# Crystals of space group Cmcm: band gaps

We ran PBE+rVV10L calculations in VASP on 10 crystals of space group Cmcm, and the table shows the resulting band gaps. The geometries were taken from an earlier relaxation with PBEsol. Note on the columns: the mean atomic mass follows from the formula alone and does not depend on the calculations.

```
crystal   band gap (eV)  mean atomic mass (u)
Ag                 0.00                 107.9
CsCu2F3            1.02                  52.8
KAuO2              1.52                  67.0
RbAuO2             1.59                  78.6
CsAuO2             1.64                  90.5
CsCu2Br3           1.74                  83.3
CsCu2Cl3           1.94                  61.1
TlAg2I3            2.09                 133.5
RbAg2I3            2.13                 113.7
MgZr2O5            4.41                  35.8
```

In this table the mean atomic mass and the band gap show no clear relation to each other. The band gap ranges from 0.00 eV for Ag up to 4.41 eV for MgZr2O5.